Single layers compared by minimum direct gap, ionisation energy and electron affinity

The table lists the minimum direct gap, ionisation energy and electron affinity of 17 single layers, calculated with PBE in CP2K 2026.2. Before these calculations, the structures were relaxed using PBEsol.

```
crystal     minimum direct gap (eV)  ionisation energy (eV)  electron affinity (eV)
Li3AlGa2S6                    2.779                     7.0                    4.23
WMoS4                         1.831                     5.8                    4.00
Pt3SnS8                       1.780                     6.2                    4.79
AsCl3                         3.207                     7.3                    4.34
NbSeSCl2                      1.464                     5.2                    3.75
MoTe2                         1.206                     4.7                    3.54
WGeTe3                        0.257                     4.2                    4.08
WTe2                          1.218                     4.6                    3.35
Sn2TeSe                       0.629                     4.0                    3.34
WMo2S6                        1.752                     5.9                    4.10
In4Se5S                       0.516                     6.2                    5.73
SbCl3                         2.846                     7.3                    4.47
BiCl3                         3.420                     7.8                    4.44
NbSeSI2                       1.463                     5.0                    3.65
Hf3SnSe7S                     0.900                     5.8                    5.61
NbSeSBr2                      1.488                     5.3                    3.78
Li3ScGa2S6                    2.555                     6.9                    4.52
```

- The ionisation energy ranges from 4.0 eV for Sn2TeSe to 7.8 eV for BiCl3.
- The minimum direct gap mostly rises with the ionisation energy: a higher ionisation energy tends to come with a larger minimum direct gap.
- In4Se5S goes against this: its ionisation energy is higher than that of NbSeSCl2 (6.2 eV against 5.2 eV), yet its minimum direct gap is smaller (0.516 eV against 1.464 eV).
- For the 4 crystals that contain tellurium, the ionisation energy averages 4.4 eV. For the others it averages 6.3 eV.